The table below collects the density of states near the Fermi level and work function of 8 films with (11-20) faces that contain silver, all of which were calculated at the r2SCAN level with VASP. The crystal structures used here had previously been relaxed with PBE.

| crystal | crystal structure | film | DOS within 0.2 eV of the Fermi level (states/eV per atom) | work function (eV) |
|---|---|---|---|---|
| Al2CuAg(11-20) | R3m | 4.3 Å | 0.371 | 4.245 |
| InAg(11-20) | WC type | 6.5 Å | 0.379 | 4.131 |
| Cu3AgPt(11-20) | R3m | 4.1 Å | 0.612 | 4.606 |
| AlCoAg(11-20) | P3m1 | 5.6 Å | 0.415 | 4.151 |
| AgW2(11-20) | CdI2 type | 4.6 Å | 0.897 | 4.931 |
| InAg2(11-20) | R-3m | 6.3 Å | 0.401 | 4.222 |
| AgAu2Pd(11-20) | P-6m2 | 4.3 Å | 0.623 | 4.972 |
| Al3CoNiAg(11-20) | P3m1 | 8.4 Å | 0.575 | 4.760 |

The data suggest that the work function is generally larger in crystals whose density of states near the Fermi level is higher. One departure from the trend concerns AlCoAg(11-20) and Al2CuAg(11-20). Although the density of states near the Fermi level of AlCoAg(11-20) is higher, at 0.415 states/eV per atom compared with 0.371 states/eV per atom, its work function is smaller, 4.151 eV against 4.245 eV. The density of states near the Fermi level spans the range from 0.371 states/eV per atom for Al2CuAg(11-20) to 0.897 states/eV per atom for AgW2(11-20).